## Calculated band gap, ionisation energy and surface energy of films with (010) faces

The table lists the band gap, ionisation energy and surface energy of 20 films with (010) faces, as calculated with r2SCAN in GPAW 26.7.0.

```json
[
  {"crystal": "NaNO2(010)", "crystal structure": "Imm2", "film": "13.6 Å", "band gap (eV)": 2.27, "ionisation energy (eV)": 6.6, "surface energy (J/m²)": 0.4},
  {"crystal": "Ga2InSb3(010)", "crystal structure": "Imm2", "film": "6.7 Å", "band gap (eV)": 0.20, "ionisation energy (eV)": 4.8, "surface energy (J/m²)": 0.5},
  {"crystal": "Al2GaSb2As(010)", "crystal structure": "Imm2", "film": "12.7 Å", "band gap (eV)": 0.76, "ionisation energy (eV)": 5.0, "surface energy (J/m²)": 0.7},
  {"crystal": "PbF2(010)", "crystal structure": "Pnma", "film": "5.8 Å", "band gap (eV)": 4.80, "ionisation energy (eV)": 6.3, "surface energy (J/m²)": 0.4},
  {"crystal": "Ta2O5(010)", "crystal structure": "Cmmm", "film": "13.0 Å", "band gap (eV)": 1.40, "ionisation energy (eV)": 5.9, "surface energy (J/m²)": 0.8},
  {"crystal": "InI(010)", "crystal structure": "Cmcm", "film": "6.2 Å", "band gap (eV)": 2.50, "ionisation energy (eV)": 5.0, "surface energy (J/m²)": 0.1},
  {"crystal": "CaCl2(010)", "crystal structure": "Pnnm", "film": "12.8 Å", "band gap (eV)": 5.89, "ionisation energy (eV)": 8.2, "surface energy (J/m²)": 0.3},
  {"crystal": "In3SbAsP(010)", "crystal structure": "Cm", "film": "8.9 Å", "band gap (eV)": 1.28, "ionisation energy (eV)": 5.1, "surface energy (J/m²)": 0.5},
  {"crystal": "ZnWO4(010)", "crystal structure": "P2/c", "film": "11.4 Å", "band gap (eV)": 3.39, "ionisation energy (eV)": 7.4, "surface energy (J/m²)": 0.5},
  {"crystal": "HfSnO4(010)", "crystal structure": "P2_1/c", "film": "9.6 Å", "band gap (eV)": 3.07, "ionisation energy (eV)": 8.2, "surface energy (J/m²)": 1.5},
  {"crystal": "AlIn2SbAs2(010)", "crystal structure": "Imm2", "film": "8.6 Å", "band gap (eV)": 1.00, "ionisation energy (eV)": 4.9, "surface energy (J/m²)": 0.6},
  {"crystal": "CsBaI3(010)", "crystal structure": "Pnma", "film": "10.5 Å", "band gap (eV)": 4.17, "ionisation energy (eV)": 6.1, "surface energy (J/m²)": 0.2},
  {"crystal": "CaCd2C3N6(010)", "crystal structure": "C2/m", "film": "16.0 Å", "band gap (eV)": 2.87, "ionisation energy (eV)": 5.4, "surface energy (J/m²)": 0.5},
  {"crystal": "Cd3SeS2(010)", "crystal structure": "Imm2", "film": "6.3 Å", "band gap (eV)": 1.89, "ionisation energy (eV)": 5.9, "surface energy (J/m²)": 0.5},
  {"crystal": "HfTiO4(010)", "crystal structure": "P2_12_12", "film": "5.1 Å", "band gap (eV)": 3.38, "ionisation energy (eV)": 7.0, "surface energy (J/m²)": 1.3},
  {"crystal": "GaAlAs2(010)", "crystal structure": "Cm", "film": "8.0 Å", "band gap (eV)": 1.94, "ionisation energy (eV)": 5.6, "surface energy (J/m²)": 0.7},
  {"crystal": "Na3In2CoO6(010)", "crystal structure": "C2/m", "film": "4.7 Å", "band gap (eV)": 0.80, "ionisation energy (eV)": 3.8, "surface energy (J/m²)": 1.5},
  {"crystal": "Y2Si2O7(010)", "crystal structure": "P2_1/c", "film": "10.8 Å", "band gap (eV)": 4.78, "ionisation energy (eV)": 6.7, "surface energy (J/m²)": 1.2},
  {"crystal": "NaMoO3F(010)", "crystal structure": "P2_1/m", "film": "7.4 Å", "band gap (eV)": 3.53, "ionisation energy (eV)": 8.5, "surface energy (J/m²)": 0.4},
  {"crystal": "BaCSNCl(010)", "crystal structure": "P2_1/m", "film": "7.0 Å", "band gap (eV)": 4.29, "ionisation energy (eV)": 5.6, "surface energy (J/m²)": 0.3}
]
```

The highest ionisation energy in the table belongs to NaMoO3F(010), at 8.5 eV, and the lowest to Na3In2CoO6(010), at 3.8 eV. On the whole, a higher ionisation energy goes together with a larger band gap in this table. An exception is found in NaNO2(010) and BaCSNCl(010): although the ionisation energy of NaNO2(010) is higher (6.6 eV against 5.6 eV), its band gap is smaller than that of BaCSNCl(010) (2.27 eV against 4.29 eV). Similarly, HfSnO4(010) and PbF2(010) do not conform. The ionisation energy of HfSnO4(010), 8.2 eV, is higher than the 6.3 eV of PbF2(010). Even so, the band gap of HfSnO4(010) (3.07 eV) is smaller than that of PbF2(010) (4.80 eV).